I calculated the minimum optical phonon frequency, volume per atom and maximum zone-centre phonon frequency without LO shift for 18 crystals of four elements with MACE-MPA-0+D3(BJ), using MACE, and list the results below. The mean atomic mass is not a calculated result but follows directly from the formula.

```
crystal     structure  min. optical phonon at Γ (cm⁻¹)  mean atomic mass (u)  volume per atom (Å³)  max. phonon at Γ, no LO shift (cm⁻¹)
Hf2AlPt2Sb      I-42d                            89.14                   149                 20.30                                 288.6
Sb3AsTe5Se         Cm                           -55.01                   116                 29.33                                 166.1
WMoTe2Se2        P3m1                            18.85                   115                 22.34                                 309.6
MgZn2CdTe4         Pm                            26.85                    97                 31.38                                 257.6
In7BAs2P6          Pm                            37.43                    72                 24.52                                 519.1
CaHf2PbO6      P4/mmm                          -192.28                    70                 13.87                                 834.3
LiZr2BiS6        Pmm2                           -33.37                    59                 25.51                                 393.1
CaZr3Pb2O9       P4mm                           -48.03                    58                 14.77                                 790.5
SrCaHf2O6        Cmmm                           -94.17                    58                 13.35                                 786.0
Sr2CaHf2O7       I4mm                          -112.64                    57                 14.39                                 766.8
Sr2ScBiO6         R-3                           -44.46                    53                 14.05                                 700.5
BaSrZr2O6         R3m                          -144.03                    50                 14.88                                 798.8
BaSr2Zr3O9     P4/mmm                           -66.40                    49                 14.75                                 812.0
InAuP2O6           C2                           -71.24                    47                 14.62                                1017.3
SiGe4SnN8          Pm                            79.71                    39                 12.78                                 878.3
InCuP2O6           C2                           -77.74                    34                 13.22                                1006.4
Sc2Al2InN5        R3m                           104.74                    33                 10.35                                 683.2
MgSc2SiO6       P-6m2                           -62.59                    24                 10.69                                1030.7
```

MgZn2CdTe4 has the largest volume per atom in the table, at 31.38 Å³, and Sc2Al2InN5 the smallest, at 10.35 Å³. Crystals with a higher mean atomic mass mostly have a larger volume per atom as well. CaHf2PbO6 and BaSrZr2O6 go against this: CaHf2PbO6 has the higher mean atomic mass of the two (70 u against 50 u), yet its volume per atom is smaller (13.87 Å³ against 14.88 Å³). Another case I noted: the mean atomic mass of SrCaHf2O6 is higher than that of BaSr2Zr3O9 (58 u and 49 u), while its volume per atom, at 13.35 Å³, is smaller than the 14.75 Å³ I obtained for BaSr2Zr3O9. Taking only the 3 crystals that contain tellurium, the mean volume per atom is 27.68 Å³, compared with 15.47 Å³ for all other entries. LiZr2BiS6 and CaZr3Pb2O9 have nearly the same mean atomic mass (59 u and 58 u) but clearly different volume per atom (25.51 Å³ and 14.77 Å³). The phonon table uses negative numbers for imaginary frequencies. I read any such value as a sign that this form of the structure is not stable.